### Crystals of the NiAs type and their mean nearest-neighbour distance, maximum atomic spin moment, lattice parameter c and density

The table contains 15 crystals of the NiAs type. For each crystal it shows the mean nearest-neighbour distance, maximum atomic spin moment, lattice parameter c and density, calculated with r2SCAN in VASP.

| crystal | mean nearest-neighbour distance (Å) | max. spin moment of an atom (μB) | c (Å) | density (g/cm³) |
|---|---|---|---|---|
| MnP | 2.412 | 3.071 | 5.399 | 5.1 |
| FeGe | 2.438 | 2.041 | 6.728 | 7.8 |
| CoNi | 2.453 | 1.880 | 8.120 | 9.2 |
| CoCu | 2.476 | 1.908 | 8.490 | 9.0 |
| CrAs | 2.571 | 3.251 | 5.960 | 6.2 |
| CoRu | 2.576 | 1.815 | 8.328 | 10.7 |
| CoPd | 2.628 | 2.108 | 8.519 | 10.5 |
| CoPt | 2.637 | 2.079 | 8.514 | 15.7 |
| FeTe | 2.657 | 2.846 | 5.098 | 7.6 |
| CoAg | 2.690 | 2.018 | 9.185 | 9.6 |
| MnSe | 2.703 | 4.320 | 6.272 | 5.6 |
| CrSb | 2.768 | 3.378 | 6.086 | 6.8 |
| MnSb | 2.801 | 3.855 | 5.806 | 6.8 |
| CrTe | 2.877 | 3.944 | 6.439 | 6.3 |
| MnBi | 2.911 | 4.067 | 6.095 | 9.0 |

In general, the density is lower where the maximum atomic spin moment is larger, although there are exceptions. MnBi and MnP do not follow this tendency. MnBi has the larger maximum atomic spin moment (4.067 μB against 3.071 μB), but its density is higher (9.0 g/cm³ against 5.1 g/cm³). The maximum atomic spin moment of CoPd is 2.108 μB and that of CoPt is 2.079 μB, almost the same. Their densities, 10.5 g/cm³ and 15.7 g/cm³, differ clearly. Consider the series CoNi 1.880 μB, CoPd 2.108 μB, CoPt 2.079 μB. One element is replaced by the next one down the same group, but the maximum atomic spin moment does not change in one direction only. The mean maximum atomic spin moment is 1.968 μB for the 6 crystals that contain cobalt and 3.419 μB for the crystals that do not.